## Table of distance to the site's neighbours and density of states near the Fermi level: point defects in crystals that contain titanium

This table holds calculated distance to the site's neighbours and density of states near the Fermi level for 12 point defects in crystals that contain titanium. The method is LDA, and the program is VASP.

```
crystal     crystal structure                      defect  mean distance to neighbours (Å)  DOS within 0.4 eV of the Fermi level (states/eV per atom)
TiSi2                    Cmcm  Ta-doped, cell of 30 atoms                            2.663                                                      0.294
TiW                      Cmmm                    12.5% Hf                            2.759                                                      1.186
TiCrP                   P-62m                    16.7% As                            2.341                                                      0.600
MgTiB4                 P6/mmm                       25% C                            1.677                                                      0.246
TiCo2             cubic Laves                      25% Sc                            2.760                                                      1.282
Y2Ti2SiGe                P4mm  Sn-doped, cell of 24 atoms                            2.929                                                      1.077
TiTaNbC3                 I4mm  Mo-doped, cell of 30 atoms                            2.189                                                      0.327
TiSi                     Pnma                    12.5% Bi                            2.736                                                      0.466
Ti4CN3                   Pmmm                    16.7% Cl                            2.366                                                      0.419
TiN                 rock salt  Zr-doped, cell of 32 atoms                            2.160                                                      0.380
TiNb3Al2C2               P3m1   N-doped, cell of 32 atoms                            2.144                                                      0.365
TiVO4                  Pmn2_1                    12.5% Cl                            2.412                                                      0.411
```

By and large, the crystals with the higher density of states near the Fermi level are also those with the larger distance to the site's neighbours. Compare TiCrP with 16.7% As with Ta-doped TiSi2. With 0.600 states/eV per atom, TiCrP with 16.7% As has the higher density of states near the Fermi level (against 0.294 states/eV per atom), yet its distance to the site's neighbours of 2.341 Å is smaller than the 2.663 Å of Ta-doped TiSi2.